HSE06 calculations in the unnamed plane-wave code supplied the net spin moment per atom and density of states near the Fermi level of the 9 films that contain iron in the following table. Before these calculations, all structures were relaxed with PBEsol.

| crystal | crystal structure | film | net moment per atom (μB) | DOS within 0.2 eV of the Fermi level (states/eV per atom) |
|---|---|---|---|---|
| Fe2B(100) | I4/mcm | 7.5 Å | 1.691 | 0.27 |
| FeBi2(101) | I4/mcm | 8.7 Å | 0.984 | 0.40 |
| Mn4Fe4N(111) | – | 8 Å, Fe at the surface | 2.700 | 0.29 |
| AlGa2Fe4(001) | – | 10 Å, Ga at the surface | 1.455 | 0.26 |
| Fe2Si(11-20) | P-3m1 | 3.9 Å | 1.894 | 0.30 |
| CrFeCoGe(110) | F-43m | 4.0 Å | 2.238 | 0.31 |
| Fe2Co3Pt15(111) | – | 11 Å, Fe at the surface | 0.964 | 0.49 |
| Al3Fe4(001) | – | 10 Å, Al at the surface | 1.419 | 0.28 |
| Fe2Co3(0001) | – | 10 Å, Fe at the surface | 2.262 | 0.57 |

Whether the density of states near the Fermi level is high or low tells little about the net spin moment per atom of these crystals. No crystal in the table exceeds Mn4Fe4N(111) in net spin moment per atom (2.700 μB), and none falls below Fe2Co3Pt15(111) (0.964 μB).